**Calculated band gaps of crystals that contain zirconium**

The table below gives the band gaps of 11 crystals that contain zirconium, as calculated with LDA in GPAW. The calculations were done on structures that had previously been relaxed with r2SCAN. Unlike the other columns, the mean atomic mass follows from the formula and not from the calculations.

```
crystal,structure,band gap (eV),mean atomic mass (u)
ZrSi,NiAs type,0.0,60
ZrHfSn2S8,C2/m,0.2,64
ZrPdSi,P-62m,0.0,75
MgZrO3,P4mm,2.3,33
ZrHfSiSnO8,I-4m2,3.5,45
Sr2ZrPbO6,Fm-3m,2.6,57
ZrHfGe2O6,Amm2,2.4,51
Zr2Ni,I4/mcm,0.0,80
Zr3TiO8,Amm2,2.7,37
Ba2ZrPbO6,I4/m,2.2,67
Zr3VRuMoSi3,Pm,0.0,67
```

For the 6 crystals that contain oxygen, the mean band gap is 2.6 eV. For the remaining ones, it is 0.0 eV. The mean atomic mass and the band gap broadly run in opposite directions: the crystals with a higher mean atomic mass mostly have a smaller band gap. Against this tendency, Ba2ZrPbO6 has a higher mean atomic mass than ZrSi (67 u against 60 u) and still a larger band gap (2.2 eV against 0.0 eV).